Calculated minimum direct gap and minimum optical phonon frequency of crystals that contain sulfur

In the table, 9 crystals that contain sulfur are listed together with their minimum direct gap and minimum optical phonon frequency, obtained from PBE calculations performed in GPAW. No calculation is involved in the mean atomic mass, which is determined by the formula.

```json
[
  {"crystal": "Pb2TeS", "structure": "R-3m", "minimum direct gap (eV)": 0.619, "min. optical phonon at Γ (cm⁻¹)": 14.57, "mean atomic mass (u)": 144},
  {"crystal": "CsRbGa2S4", "structure": "C2", "minimum direct gap (eV)": 2.916, "min. optical phonon at Γ (cm⁻¹)": 18.48, "mean atomic mass (u)": 61},
  {"crystal": "MgCd2Se2S", "structure": "P-3m1", "minimum direct gap (eV)": 0.951, "min. optical phonon at Γ (cm⁻¹)": 30.96, "mean atomic mass (u)": 73},
  {"crystal": "TeS2", "structure": "P4_32_12", "minimum direct gap (eV)": 1.086, "min. optical phonon at Γ (cm⁻¹)": 36.32, "mean atomic mass (u)": 64},
  {"crystal": "ZnHgS2", "structure": "R3m", "minimum direct gap (eV)": 0.399, "min. optical phonon at Γ (cm⁻¹)": 40.07, "mean atomic mass (u)": 83},
  {"crystal": "GaIn3S6", "structure": "R3", "minimum direct gap (eV)": 0.378, "min. optical phonon at Γ (cm⁻¹)": 60.27, "mean atomic mass (u)": 61},
  {"crystal": "Al5AuS8", "structure": "F-43m", "minimum direct gap (eV)": 1.130, "min. optical phonon at Γ (cm⁻¹)": 66.75, "mean atomic mass (u)": 42},
  {"crystal": "LiGaS2", "structure": "P3m1", "minimum direct gap (eV)": 0.535, "min. optical phonon at Γ (cm⁻¹)": 77.96, "mean atomic mass (u)": 35},
  {"crystal": "Al2S3", "structure": "R-3c", "minimum direct gap (eV)": 2.715, "min. optical phonon at Γ (cm⁻¹)": 164.05, "mean atomic mass (u)": 30}
]
```

- When the crystals are compared in pairs, the one with the higher mean atomic mass usually has the lower minimum optical phonon frequency.
- A counterexample is ZnHgS2, whose mean atomic mass (83 u) is higher than that of CsRbGa2S4 (61 u) but whose minimum optical phonon frequency (40.07 cm⁻¹) is higher than the value for CsRbGa2S4 (18.48 cm⁻¹).
- Of the crystals listed, Al2S3 has the highest minimum optical phonon frequency, 164.05 cm⁻¹, and Pb2TeS has the lowest minimum optical phonon frequency, 14.57 cm⁻¹.